### Computed density of states near the Fermi level, distance to the site's neighbours and change in volume per atom of point defects in crystals that contain molybdenum

The table lists the density of states near the Fermi level, distance to the site's neighbours and change in volume per atom of 11 point defects in crystals that contain molybdenum, calculated with LDA in CP2K.

| crystal | crystal structure | defect | DOS within 0.4 eV of the Fermi level (states/eV per atom) | mean distance to neighbours (Å) | change in volume (%) |
|---|---|---|---|---|---|
| MoPI | P6_3mc | 25% Se | 0.4 | 2.5374 | -2.493 |
| MoTeSe | Pmn2_1 | 12.5% As | 0.3 | 2.5253 | -2.286 |
| Mo3Si5C8 | P3m1 | 12.5% N | 0.4 | 1.9273 | -1.556 |
| MoTe2 | P2_1/m | 6.25% Bi | 0.4 | 2.8108 | -0.567 |
| Al10CoMo | R-3 | 2.5% Zn | 0.4 | 2.7462 | -0.207 |
| Mo3Sb7 | Im-3m | 7.14% Sn | 0.9 | 2.9324 | 0.078 |
| Mo4Te3SeS4 | P3m1 | 25% Cl | 0.3 | 2.5210 | 0.438 |
| TiMoS4 | P-6m2 | Sc-doped, cell of 24 atoms | 0.2 | 2.4664 | 0.942 |
| MoSnSe4 | P-6m2 | Bi-doped, cell of 24 atoms | 0.3 | 2.8132 | 1.986 |
| VMoS4 | P-6m2 | 25% As | 0.4 | 2.6197 | 2.668 |
| TiMoN2 | P3m1 | 25% P | 0.5 | 2.4329 | 10.808 |

The data give no clear connection between density of states near the Fermi level and change in volume per atom. TiMoN2 with 25% P shows the largest change in volume per atom in the table (10.808 %). The smallest change in volume per atom belongs to MoPI with 25% Se (-2.493 %).